# Change in volume per atom and distance to the site's neighbours of point defects in crystals that contain silicon

Listed here are 18 point defects in crystals that contain silicon together with their change in volume per atom and distance to the site's neighbours, each obtained from a PET-OMAD-S calculation in UPET 0.3.1.

| crystal | crystal structure | defect | change in volume (%) | mean distance to neighbours (Å) |
|---|---|---|---|---|
| Si5GeC4 | Cm | 8.33% N | -0.25 | 1.93 |
| Si9GeC2 | Cm | Al-doped, cell of 24 atoms | 0.54 | 1.97 |
| Si3Ge2C | P3m1 | Ga-doped, cell of 24 atoms | 0.00 | 2.00 |
| Si2GeC | P6_3mc | B-doped, cell of 32 atoms | 0.68 | 2.03 |
| Si7Ge3C4 | Imm2 | 25% N | -0.25 | 2.04 |
| Si9Ge | Cm | P-doped, cell of 30 atoms | -0.56 | 2.33 |
| Si | diamond | 1.85% P | -0.33 | 2.34 |
| Pd6SiGe2 | P-6 | 25% Ga | 0.01 | 2.44 |
| SiSn | P3m1 | P-doped, cell of 24 atoms | -0.13 | 2.45 |
| Si3Ge5Sn2 | R3m | P-doped, cell of 30 atoms | -0.43 | 2.46 |
| NiSi2 | I4/mmm | 12.5% Au, −0.75% biaxial strain in the (001) plane | 3.71 | 2.50 |
| Si3GeSn | Cm | Sb-doped, cell of 30 atoms | 0.18 | 2.60 |
| Ti3NiSi4 | Pm | 6.25% Ge | 0.35 | 2.60 |
| PdPt3Si2Ge2 | Pm | 25% Ga | -0.43 | 2.64 |
| SiGe4Sn3 | P-43m | Sb-doped, cell of 32 atoms | 0.46 | 2.68 |
| Ta6AlSiC4 | P-6m2 | Ge-doped, cell of 48 atoms | 0.25 | 2.69 |
| Ag2SiTe3 | Cmc2_1 | Au-doped, cell of 36 atoms | -0.19 | 2.72 |
| PdSi | P2_13 | Ga-doped, cell of 32 atoms | 0.18 | 2.78 |

No clear connection between the change in volume per atom and the distance to the site's neighbours can be seen among these crystals. The distance to the site's neighbours is largest for Ga-doped PdSi and smallest for Si5GeC4 with 8.33% N, with values of 2.78 Å and 1.93 Å. For the 6 crystals in the table that contain carbon, the mean distance to the site's neighbours comes to 2.11 Å. The remaining crystals have a mean of 2.54 Å.